**Calculated minimum direct gaps for crystals of space group Pmn2_1 that contain oxygen**

The workflow computed minimum direct gaps for 6 crystals of space group Pmn2_1 that contain oxygen. It used GLLB-SC as the method and GPAW 26.7.0 as the program. The results are collected in the following table. PBE was used for an earlier relaxation of the crystal structures. The chemical formula alone gives the mean atomic mass. It is listed for reference, not as a calculated result.

| crystal | mean atomic mass (u) | minimum direct gap (eV) |
|---|---|---|
| CdSO4 | 35 | 5.894 |
| MgZnO2 | 30 | 4.011 |
| YHO2 | 30 | 8.646 |
| AlHO2 | 15 | 9.163 |
| AuHO2 | 57 | 2.804 |
| SnSiO4 | 35 | 3.867 |

The largest minimum direct gap in the table is that of AlHO2, 9.163 eV. The smallest is that of AuHO2, 2.804 eV. The data show an inverse tendency. A higher mean atomic mass generally comes with a smaller minimum direct gap. Compare CdSO4 with MgZnO2. The mean atomic mass is 35 u for CdSO4 and 30 u for MgZnO2, so it is higher for CdSO4. The minimum direct gap is 5.894 eV for CdSO4 and 4.011 eV for MgZnO2, which is larger for CdSO4. Averaged over the 3 crystals that contain hydrogen, the minimum direct gap is 6.871 eV. Averaged over the others, it is 4.591 eV.